**Volume per atom and maximum atomic spin moment of crystals that contain palladium**

Below are the volume per atom and maximum atomic spin moment for 8 crystals that contain palladium. All values were calculated with PBE using VASP 6.6.1.

```
crystal,volume per atom (Å³),max. spin moment of an atom (μB)
NiCu2Pd3B (Fd-3m),12.5,0.00
Lu2NiPdGe2 (Pmmn),17.9,0.00
Ni2PdC2 (Cmcm),10.6,0.00
Mn5CoPd10Sn4 (R-3m),16.1,4.01
Cr2PdB (I-4),11.1,0.00
La6Mn4Pd13 (Im-3m),20.6,3.95
CoPd3Sn2Bi2 (Cmc2_1),20.1,0.95
Ni2Pd (P-3m1),12.6,0.74
```

- Take Mn5CoPd10Sn4 (maximum atomic spin moment 4.01 μB, volume per atom 16.1 Å³) and La6Mn4Pd13 (maximum atomic spin moment 3.95 μB, volume per atom 20.6 Å³): nearly the same maximum atomic spin moment, but clearly different volume per atom.
- In most cases, a crystal with a larger maximum atomic spin moment also has a larger volume per atom.
- Against this tendency, Mn5CoPd10Sn4 has a larger maximum atomic spin moment than CoPd3Sn2Bi2 (4.01 μB against 0.95 μB) and still a smaller volume per atom (16.1 Å³ against 20.1 Å³).